Crystals of two elements: calculated Poisson's ratio and volume per atom

The table below lists the Poisson's ratio and volume per atom of 12 crystals of two elements, calculated with RPBE in VASP.

```
crystal,Poisson's ratio,volume per atom (Å³)
PbS (rock salt),0.253,27.85
RuSb2 (Pnnm),0.221,22.19
AlP (zinc blende),0.251,21.23
LiGa2 (fluorite),0.424,18.77
RuAs2 (Pnnm),0.210,17.46
NbP (I4_1md),0.257,16.33
RuGe (CsCl type),0.350,14.26
AlRu (CsCl type),0.275,13.76
RuSi (CsCl type),0.317,12.82
ScN (rock salt),0.190,11.79
TiO2 (rutile),0.264,10.94
TiN (rock salt),0.230,9.78
```

The highest Poisson's ratio in the table, 0.424, is found for LiGa2. At the other end, ScN has the lowest Poisson's ratio, 0.190. No clear relation between Poisson's ratio and volume per atom shows up in this table. Compare PbS (Poisson's ratio 0.253, volume per atom 27.85 Å³) with NbP (Poisson's ratio 0.257, volume per atom 16.33 Å³). The Poisson's ratio nearly agrees, while the volume per atom does not.